For 7 crystals of two elements, the minimum direct gap and effective hole mass were calculated with PBEsol using PySCF, and the results are collected below. Lattice parameters and atomic positions were fixed at the values from a PBE relaxation.

```
crystal	structure	minimum direct gap (eV)	hole mass (mₑ)
SiC	wurtzite	3.848	0.730
BN	wurtzite	8.149	0.686
GaN	wurtzite	1.586	0.392
AlP	zinc blende	3.001	0.338
Si2Ge	I-4m2	0.494	0.171
Si5Sn3	C2/c	0.495	0.157
SiGe	wurtzite	0.316	0.152
```

SiGe sits at the bottom of the effective hole mass range with 0.152 mₑ, and SiC at the top with 0.730 mₑ. A larger minimum direct gap mostly goes with a larger effective hole mass, though not in every case. Compared with SiC, BN has a larger minimum direct gap (8.149 eV versus 3.848 eV) and yet a smaller effective hole mass (0.686 mₑ versus 0.730 mₑ).